Calculated mean nearest-neighbour distance, bulk modulus, shear modulus and transverse speed of sound for crystals with the half-Heusler structure

The table summarizes the mean nearest-neighbour distance, bulk modulus, shear modulus and transverse speed of sound computed for 13 crystals with the half-Heusler structure, using the PET-OMAD-S method as implemented in UPET.

```
crystal  mean nearest-neighbour distance (Å)  bulk modulus (GPa)  shear modulus (GPa)  transverse speed of sound (km/s)
AlCuRu                                 2.427               161.3                18.52                               1.6
ZrRuSb                                 2.713               130.9                24.72                               1.7
LiInSn                                 2.892                38.3                17.38                               1.8
MgPdSb                                 2.714                84.0                28.05                               2.0
TaRuSb                                 2.652               191.6                57.88                               2.2
NbFeBi                                 2.601               156.7                58.40                               2.3
VFeSb                                  2.478               159.2                43.75                               2.3
HfPdSi                                 2.598               169.0                53.74                               2.4
TiNiSb                                 2.542               126.6                44.97                               2.4
ZrPdSn                                 2.730               123.1                50.76                               2.5
CaMgGe                                 2.909                45.7                26.64                               3.0
TiNiGe                                 2.422               148.9                82.63                               3.5
VCoSi                                  2.323               195.7               102.34                               4.2
```

A higher transverse speed of sound is generally accompanied by a higher shear modulus, although the trend is not strict. One counterexample is found in CaMgGe, whose transverse speed of sound is higher than that of TaRuSb (3.0 km/s against 2.2 km/s) while its shear modulus is lower (26.64 GPa against 57.88 GPa). The trend is also broken by ZrPdSn and NbFeBi, since the transverse speed of sound of ZrPdSn (2.5 km/s) is higher than that of NbFeBi (2.3 km/s), while the shear modulus of ZrPdSn (50.76 GPa) is lower than that of NbFeBi (58.40 GPa). With 4.2 km/s, the transverse speed of sound of VCoSi is the highest in the set. The lowest transverse speed of sound, 1.6 km/s, is calculated for AlCuRu. Averaged over the 3 crystals that contain ruthenium, the transverse speed of sound amounts to 1.8 km/s. The average over the rest of the table is 2.6 km/s.